**The minimum direct gaps of crystals that contain caesium**

Here we turn to 14 crystals that contain caesium. Their minimum direct gaps, as calculated with HSE06@PBE in GPAW, are listed in the table that follows. The geometries entering these calculations come from a prior relaxation with r2SCAN. Only the mean atomic mass stands apart from the calculated values, because it is determined by the formula.

```json
[
  {"crystal": "CsKPbH6O6", "structure": "R3", "mean atomic mass (u)": 32.1, "minimum direct gap (eV)": 3.84},
  {"crystal": "CsRbAl2Cl6", "structure": "F-43m", "mean atomic mass (u)": 48.5, "minimum direct gap (eV)": 3.33},
  {"crystal": "Cs2ZrI6", "structure": "Fm-3m", "mean atomic mass (u)": 124.3, "minimum direct gap (eV)": 3.03},
  {"crystal": "Cs2PtI6", "structure": "Fm-3m", "mean atomic mass (u)": 135.8, "minimum direct gap (eV)": 1.30},
  {"crystal": "Cs2Pb2BrCl5", "structure": "I4/mmm", "mean atomic mass (u)": 93.7, "minimum direct gap (eV)": 2.48},
  {"crystal": "Cs2KInI6", "structure": "Fm-3m", "mean atomic mass (u)": 118.1, "minimum direct gap (eV)": 2.14},
  {"crystal": "Cs2LiInCl6", "structure": "R-3m", "mean atomic mass (u)": 60.0, "minimum direct gap (eV)": 4.74},
  {"crystal": "Cs2PbF6", "structure": "Fm-3m", "mean atomic mass (u)": 65.2, "minimum direct gap (eV)": 5.80},
  {"crystal": "Cs2HI", "structure": "P4/mbm", "mean atomic mass (u)": 98.4, "minimum direct gap (eV)": 3.93},
  {"crystal": "CsI3", "structure": "Pnma", "mean atomic mass (u)": 128.4, "minimum direct gap (eV)": 2.81},
  {"crystal": "CsBaI3", "structure": "Pnma", "mean atomic mass (u)": 130.2, "minimum direct gap (eV)": 4.71},
  {"crystal": "CsCdHCO3", "structure": "P-6m2", "mean atomic mass (u)": 43.8, "minimum direct gap (eV)": 2.27},
  {"crystal": "CsLaSb2O7", "structure": "P4/mmm", "mean atomic mass (u)": 57.0, "minimum direct gap (eV)": 1.90},
  {"crystal": "CsBr2F", "structure": "P4/mmm", "mean atomic mass (u)": 77.9, "minimum direct gap (eV)": 3.16}
]
```

Within this set of crystals, the minimum direct gap and the mean atomic mass vary without any clear connection between them. The minimum direct gap is largest for Cs2PbF6, where it reaches 5.80 eV, and smallest for Cs2PtI6, where it comes to 1.30 eV. A similar minimum direct gap does not guarantee a similar mean atomic mass. For Cs2LiInCl6 and CsBaI3 the minimum direct gap is 4.74 eV and 4.71 eV, but the mean atomic mass is 60.0 u and 130.2 u.